Calculated density, minimum optical phonon frequency and Debye temperature of crystals that contain silicon

This table holds calculated density, minimum optical phonon frequency and Debye temperature for 9 crystals that contain silicon. The method is r2SCAN, and the program is the unnamed code.

```json
[
  {"crystal": "Si10GeC (Cm)", "density (g/cm³)": 2.720, "min. optical phonon at Γ (cm⁻¹)": 112, "elastic Debye temperature (K)": 645},
  {"crystal": "Si2N2O (Cmc2_1)", "density (g/cm³)": 2.804, "min. optical phonon at Γ (cm⁻¹)": 185, "elastic Debye temperature (K)": 869},
  {"crystal": "Si3N4 (I-43d)", "density (g/cm³)": 3.484, "min. optical phonon at Γ (cm⁻¹)": 291, "elastic Debye temperature (K)": 1071},
  {"crystal": "Si2Ge3C (I-4m2)", "density (g/cm³)": 4.397, "min. optical phonon at Γ (cm⁻¹)": 100, "elastic Debye temperature (K)": 515},
  {"crystal": "TiVSi2 (Pmmm)", "density (g/cm³)": 4.753, "min. optical phonon at Γ (cm⁻¹)": 90, "elastic Debye temperature (K)": 517},
  {"crystal": "Hf3Si3N8 (P-6)", "density (g/cm³)": 6.460, "min. optical phonon at Γ (cm⁻¹)": -50, "elastic Debye temperature (K)": 378},
  {"crystal": "Nb4Si2CN (P-3m1)", "density (g/cm³)": 6.818, "min. optical phonon at Γ (cm⁻¹)": 115, "elastic Debye temperature (K)": 534},
  {"crystal": "TaSiC2 (R3m)", "density (g/cm³)": 7.892, "min. optical phonon at Γ (cm⁻¹)": 153, "elastic Debye temperature (K)": 526},
  {"crystal": "SiGePb2O8 (Cmm2)", "density (g/cm³)": 8.056, "min. optical phonon at Γ (cm⁻¹)": 85, "elastic Debye temperature (K)": 490}
]
```

A higher minimum optical phonon frequency tends to go with a higher Debye temperature. Against this tendency, the minimum optical phonon frequency of TaSiC2 exceeds that of Si10GeC (153 cm⁻¹ against 112 cm⁻¹), while its Debye temperature is lower: 526 K against 645 K. Imaginary frequencies are listed as negative values. Where one appears, the structure is not stable in this form.